The calculated effective hole mass, volume per atom, effective electron mass and density of a set of crystals of space group Pm

Using LDA in VASP 6.6.1, we calculated the effective hole mass, volume per atom, effective electron mass and density of 15 crystals of space group Pm, and the results are collected in the table below.

```
crystal        hole mass (mₑ)  volume per atom (Å³)  electron mass (mₑ)  density (g/cm³)
Nb3AlGa2N8               1.22                 13.92                0.89            4.748
Si5GeN8                  1.07                 10.61                0.50            3.633
Cs4GeSnPb2I12            1.05                 40.01                0.49            5.520
Th2Se3S3                 0.95                 26.09                0.51            6.342
Ba4I5Cl3                 0.92                 34.77                0.64            5.135
Na2TeH2O                 0.66                 17.36                0.29            3.054
KTlH4N2                  0.53                 12.29                0.48            4.653
Mg3Zn5S8                 0.47                 19.84                0.19            3.433
Mg3ZnCd4S8               0.46                 22.53                0.17            3.889
Zn5CdHg2S8               0.32                 20.71                0.12            5.498
MgCd2HgTe4               0.13                 33.08                0.05            6.025
Zn5CdHg2Te8              0.12                 29.34                0.05            6.584
ScSb3Te5Se               0.11                 29.40                0.23            6.367
ScBiSb2Te6               0.11                 30.79                0.29            6.813
SnH5CI2BrN2              0.07                 18.49                0.27            3.723
```

Of all the crystals here, ScBiSb2Te6 has the highest density, at 6.813 g/cm³, and Na2TeH2O the lowest density, at 3.054 g/cm³. The density and the volume per atom move together for most of these crystals, a higher density generally coming with a larger volume per atom.

The trend is not without exceptions. The density of Th2Se3S3 is higher than that of Ba4I5Cl3, 6.342 g/cm³ compared with 5.135 g/cm³, but the volume per atom of Th2Se3S3 is smaller: 26.09 Å³ against 34.77 Å³. The density of a crystal is its mean atomic mass divided by its volume per atom. With the mass in u and the volume in Å³, a factor of 1.6605 converts the result to g/cm³. Averaged over the 3 crystals that contain hydrogen, the density is 3.810 g/cm³. For the others, it is 5.332 g/cm³.